The table below lists the degree of spin polarisation near the Fermi level and density of states near the Fermi level of 6 crystals that contain oxygen, calculated with rSCAN in GPAW. The mean atomic mass was not a result of the calculations. It follows from the formula.

| crystal | mean atomic mass (u) | degree of spin polarisation (%) | DOS within 0.2 eV of the Fermi level (states/eV per atom) |
|---|---|---|---|
| Ba2TaOsO6 (P4/mmm) | 74 | 59.25 | 0.181 |
| Ba2TaRuO6 (P4/mmm) | 65 | 74.60 | 0.204 |
| ScFe2RuO6 (R3) | 35 | 99.50 | 0.386 |
| FeO (rock salt) | 36 | 99.64 | 0.585 |
| NiO (zinc blende) | 37 | 99.98 | 0.737 |
| NiO (CsCl type) | 37 | 100.00 | 1.010 |

- The highest density of states near the Fermi level in the table was found for NiO (CsCl type), at 1.010 states/eV per atom. The lowest density of states near the Fermi level was that of Ba2TaOsO6, at 0.181 states/eV per atom.
- Ranking the crystals by degree of spin polarisation near the Fermi level and by density of states near the Fermi level gave the same order, with no exception.
- ScFe2RuO6 and NiO (zinc blende) were close in degree of spin polarisation near the Fermi level, at 99.50 % and 99.98 %, yet far apart in density of states near the Fermi level, at 0.386 states/eV per atom and 0.737 states/eV per atom.